## Electronic permittivity and effective hole mass of crystals of space group P31m

The table gives calculated values of the electronic permittivity and effective hole mass for 9 crystals of space group P31m. The calculations were done in the unnamed plane-wave code with PBEsol.

| crystal | electronic relative permittivity | hole mass (mₑ) |
|---|---|---|
| B6AsN5 | 5.875 | 0.7 |
| Al2GaAg3S6 | 8.920 | 0.6 |
| Zr2TiZn3N6 | 9.703 | 0.5 |
| ZrTi2Zn3N6 | 10.955 | 0.4 |
| Mg3Si2GeP3N3 | 7.499 | 0.4 |
| Mg3SiGe2P3N3 | 7.830 | 0.4 |
| SiSn5C6 | 9.310 | 0.4 |
| Mg3ZnCd2Se3S3 | 5.595 | 0.3 |
| Al5InAs6 | 10.085 | 0.2 |

The highest electronic permittivity is found for ZrTi2Zn3N6 and the lowest for Mg3ZnCd2Se3S3, with values of 10.955 and 5.595. The electronic permittivity and the effective hole mass do not seem to be related in any clear way for these crystals. A mean electronic permittivity of 6.975 is found for the 3 crystals that contain magnesium, while the other crystals have a mean of 9.141.